The values in the table are not measured but calculated: band gaps for 11 crystals that contain phosphorus, obtained with PBE in GPAW. The atomic positions and cell shapes come from an earlier relaxation with PBEsol. The mean atomic mass is taken from the formula, not computed in the calculations.

```
crystal      structure  band gap (eV)  mean atomic mass (u)
Si3Pb3P8           P-6          0.000                 68.12
Al3Ga2As2P3         Cm          1.449                 46.32
Ga4As3P           Amm2          0.822                 66.83
SrMnP2          P4/nmm          0.000                 51.13
Al6Sb3As2P          Cm          0.464                 59.00
ZrVP              Pnma          0.000                 57.71
AlGa2SbP2         P3m1          0.000                 58.36
Ru3OsP8           C2/m          0.548                 61.77
SrCd2P2          P-3m1          0.860                 74.88
Ga3As2P           P3m1          0.874                 65.00
Na2AsPH8O10         Pm          4.422                 14.54
```

In this table, the mean atomic mass and the band gap show no clear relation. Averaged over the 5 crystals that contain arsenic, the band gap is 1.606 eV, against 0.235 eV for the remaining crystals.